For 17 crystals that contain indium, we calculated the band gaps with HSEsol in VASP 6.6.1, and the results are gathered in the table below. We take the crystal structures as relaxed earlier with PBE. Unlike the other columns, the mean atomic mass needs no calculation of the crystal. The formula fixes it.

| crystal | structure | band gap (eV) | mean atomic mass (u) |
|---|---|---|---|
| ScAl2InN4 | Pm | 3.213 | 34 |
| ScAlGaInO6 | R3 | 4.697 | 35 |
| YAl2InO6 | R32 | 3.736 | 35 |
| YSc6InN8 | C2/m | 1.377 | 37 |
| AlInO3 | P6_3/mmc | 3.673 | 38 |
| AlInO3 | R-3c | 3.479 | 38 |
| Sc3InN4 | C2/m | 1.992 | 38 |
| Al2Ga3InP3N3 | P31m | 0.000 | 43 |
| AlIn4P5 | R3m | 1.482 | 64 |
| AlIn2As2P | P3m1 | 1.037 | 73 |
| Al2In2SbAs2P | C2 | 1.193 | 73 |
| In4AsP3 | I2_12_12_1 | 0.812 | 78 |
| LiInTe2 | P-4m2 | 1.436 | 94 |
| Cs2InAgBr6 | Fm-3m | 1.214 | 97 |
| AlIn5Sb4As2 | P3m1 | 0.000 | 103 |
| InAuSb2 | R3m | 0.000 | 139 |
| InBi | zinc blende | 0.000 | 162 |

- There is a general tendency for the mean atomic mass to be lower in crystals whose band gap is larger.
- Not every pair follows this. Although Cs2InAgBr6 has a larger band gap than Al2Ga3InP3N3 (1.214 eV against 0.000 eV), its mean atomic mass is higher (97 u against 43 u).
- If we separate out the 4 crystals that contain oxygen, their band gap averages 3.896 eV. For the rest, the average is 1.058 eV.